The table below lists the minimum direct gap, electron affinity and ionisation energy of 6 films with (100) faces, calculated with vdW-DF in SIESTA 5.4.2. These calculations were performed on structures relaxed earlier with PBE.

```
crystal,crystal structure,film,minimum direct gap (eV),electron affinity (eV),ionisation energy (eV)
AlGaO3(100),C2/m,11.8 Å,3.1,3.943,7.02
Al6Ga4As5P5(100),–,"8 Å, P at the surface",1.4,4.014,5.44
Al3Ga2As5(100),–,"8 Å, As at the surface",1.4,3.910,5.26
Sn2SeS(100),Pmn2_1,4.1 Å,1.1,3.989,4.95
Al6Ga4Sb5As5(100),–,"8 Å, Sb at the surface",0.8,3.786,4.55
Al5As2N3(100),I-4m2,3.5 Å,0.4,3.368,3.75
```

For most of the crystals, a larger minimum direct gap goes together with a higher ionisation energy. The minimum direct gap is largest for AlGaO3(100) (3.1 eV) and smallest for Al5As2N3(100) (0.4 eV).